I used CP2K 2026.2 with PBE+D3 to calculate the density of states near the Fermi level, mean nearest-neighbour distance and work function for 8 films that contain tin. The table gives the values I obtained.

| crystal | crystal structure | film | DOS within 0.2 eV of the Fermi level (states/eV per atom) | mean nearest-neighbour distance (Å) | work function (eV) |
|---|---|---|---|---|---|
| Si2GeSnC2(11-20) | P3m1 | 5.3 Å | 0.3 | 1.98 | 4.4 |
| CuAgAuSn(10-10) | – | 8 Å, Ag at the surface | 0.4 | 2.62 | 4.3 |
| InCuAuSn(10-10) | – | 8 Å, In at the surface | 0.4 | 2.68 | 3.9 |
| Sn4P3(10-11) | R-3m | 10.4 Å | 0.4 | 2.67 | 4.5 |
| Ge2SnPb(11-20) | P3m1 | 6.7 Å | 0.4 | 2.76 | 4.7 |
| Sr5Si5Ge3Sn2(11-20) | – | 11 Å, Sn at the surface | 0.4 | 2.73 | 3.4 |
| CuAuSnSb(10-10) | – | 8 Å, Sb at the surface | 0.4 | 2.65 | 4.9 |
| CuAuSn2(10-10) | – | 8 Å, Sn at the surface | 0.6 | 2.67 | 4.2 |

I found the largest work function for CuAuSnSb(10-10), at 4.9 eV, while the smallest belongs to Sr5Si5Ge3Sn2(11-20), at 3.4 eV. I also checked whether the work function depends on the mean nearest-neighbour distance, but the values in the table show no clear link. I found that Ge2SnPb(11-20) and Sr5Si5Ge3Sn2(11-20) are very close in mean nearest-neighbour distance, with 2.76 Å and 2.73 Å, while the work function is 4.7 eV for the first and 3.4 eV for the second.